# Elastic constant C33 and mean nearest-neighbour distance across a set of crystals that contain lead

Here are the elastic constant C33 and mean nearest-neighbour distance I got for 9 crystals that contain lead. All values were calculated in UPET with PET-MAD-S 1.6.

```
crystal,C33 (GPa),mean nearest-neighbour distance (Å)
Pt4GePb (P-6m2),236.82,2.67
GePb3C2 (P3m1),104.95,2.38
PtPb3S8 (R-3m),96.20,2.52
Ge2Pb (P-6m2),92.56,2.57
SiSn2Pb5 (P3m1),65.15,2.82
Pb3TeSeS (P3m1),64.84,3.08
Na8Al3InPb4 (P-6m2),33.47,3.12
Li2HgPbTe4 (I-42m),30.37,2.76
SnPbSeS (P3m1),23.98,2.84
```

The elastic constant C33 and the mean nearest-neighbour distance tended to move in opposite directions: where the elastic constant C33 was higher, the mean nearest-neighbour distance was mostly smaller. One exception was Pt4GePb: its elastic constant C33 was higher than that of PtPb3S8 (236.82 GPa against 96.20 GPa), yet its mean nearest-neighbour distance was larger (2.67 Å against 2.52 Å). Pb3TeSeS and Li2HgPbTe4 broke the trend as well: Pb3TeSeS had the higher elastic constant C33 (64.84 GPa against 30.37 GPa), yet its mean nearest-neighbour distance was larger than that of Li2HgPbTe4 (3.08 Å against 2.76 Å). In terms of elastic constant C33, Pt4GePb was at the top with 236.82 GPa and SnPbSeS at the bottom with 23.98 GPa.

Calculations of this kind did not show whether all of these crystals can be made, and some of them exist only on paper.